The calculations used PBE in the unnamed code and cover 6 crystals of space group Cmmm that contain aluminium. For each, the table gives the maximum zone-centre phonon frequency without LO shift, volume per atom, density and minimum optical phonon frequency.

```json
[
  {"crystal": "TiAl2", "max. phonon at Γ, no LO shift (cm⁻¹)": 347, "volume per atom (Å³)": 15.963, "density (g/cm³)": 3.5, "min. optical phonon at Γ (cm⁻¹)": 213.00},
  {"crystal": "TiNbAl6", "max. phonon at Γ, no LO shift (cm⁻¹)": 374, "volume per atom (Å³)": 15.990, "density (g/cm³)": 3.9, "min. optical phonon at Γ (cm⁻¹)": 161.35},
  {"crystal": "YAl3N4", "max. phonon at Γ, no LO shift (cm⁻¹)": 724, "volume per atom (Å³)": 10.149, "density (g/cm³)": 4.6, "min. optical phonon at Γ (cm⁻¹)": 128.36},
  {"crystal": "La2AlGa3Ni2", "max. phonon at Γ, no LO shift (cm⁻¹)": 324, "volume per atom (Å³)": 20.105, "density (g/cm³)": 6.5, "min. optical phonon at Γ (cm⁻¹)": 70.27},
  {"crystal": "Al6CoNi3Ru2", "max. phonon at Γ, no LO shift (cm⁻¹)": 390, "volume per atom (Å³)": 12.528, "density (g/cm³)": 6.6, "min. optical phonon at Γ (cm⁻¹)": 108.58},
  {"crystal": "AlCu2Ag", "max. phonon at Γ, no LO shift (cm⁻¹)": 258, "volume per atom (Å³)": 14.200, "density (g/cm³)": 7.7, "min. optical phonon at Γ (cm⁻¹)": -34.48}
]
```

Crystals with a higher minimum optical phonon frequency tend to have a lower density. A departure from this pattern appears for Al6CoNi3Ru2 and La2AlGa3Ni2. The minimum optical phonon frequency is higher for Al6CoNi3Ru2 (108.58 cm⁻¹) than for La2AlGa3Ni2 (70.27 cm⁻¹), yet the density is higher for Al6CoNi3Ru2 (6.6 g/cm³) than for La2AlGa3Ni2 (6.5 g/cm³). Of all crystals listed, AlCu2Ag has the highest density (7.7 g/cm³), while TiAl2 has the lowest density (3.5 g/cm³). Negative entries in the table denote imaginary phonon frequencies. An imaginary frequency shows that the structure is not stable in this form.